## Table of mean nearest-neighbour distances for crystals that contain gallium

We calculate the mean nearest-neighbour distances of 16 crystals that contain gallium with SevenNet-0, using SevenNet 0.13.0, and collect the results in the table below. Unlike the other columns, the mean atomic mass comes from the chemical formula, not from a calculation.

```
crystal	structure	mean nearest-neighbour distance (Å)	mean atomic mass (u)
HfGa2Ag	P4/mmm	2.8899	106
AlGaInSb3	Pm	2.7238	96
Al4GaBN6	P3m1	1.8183	23
AlGaIn2N4	Ama2	1.9791	48
AlGaIn2As4	Pm	2.5327	78
AlGaIn2N4	Pm	1.9942	48
Mn3Ga	Pm-3n	2.3335	59
Ga4Sb3As	P-43m	2.5954	90
Sc5GaN6	C2/m	2.2131	32
Ga3InSb2P2	R3m	2.4962	79
YScGaN3	Imm2	2.2166	41
Ga4Sb3As	R3m	2.6079	90
LiGa2CuS4	I-42m	2.3218	42
ScAl2GaAs4	I4/mmm	2.6841	59
Ga2In2SbAsP2	Pmm2	2.5094	78
AlGa3O6	Cm	1.8507	33
```

- The mean nearest-neighbour distance is largest for HfGa2Ag, at 2.8899 Å, and smallest for Al4GaBN6, at 1.8183 Å.
- In general, a larger mean nearest-neighbour distance goes with a higher mean atomic mass in this table.
- Compare ScAl2GaAs4 and Ga3InSb2P2: the mean nearest-neighbour distance is 2.6841 Å for ScAl2GaAs4 and 2.4962 Å for Ga3InSb2P2, while the mean atomic mass is 59 u and 79 u. So ScAl2GaAs4 has the larger mean nearest-neighbour distance but a lower mean atomic mass.
- Another exception appears for YScGaN3 and AlGaIn2N4 (Ama2). The mean nearest-neighbour distance of YScGaN3 is larger than that of AlGaIn2N4 (Ama2), at 2.2166 Å versus 1.9791 Å, but YScGaN3 has a lower mean atomic mass: 41 u compared with 48 u.
- Compare AlGaInSb3 with ScAl2GaAs4. Their mean nearest-neighbour distances almost match, at 2.7238 Å and 2.6841 Å, while their mean atomic masses differ clearly, at 96 u and 59 u.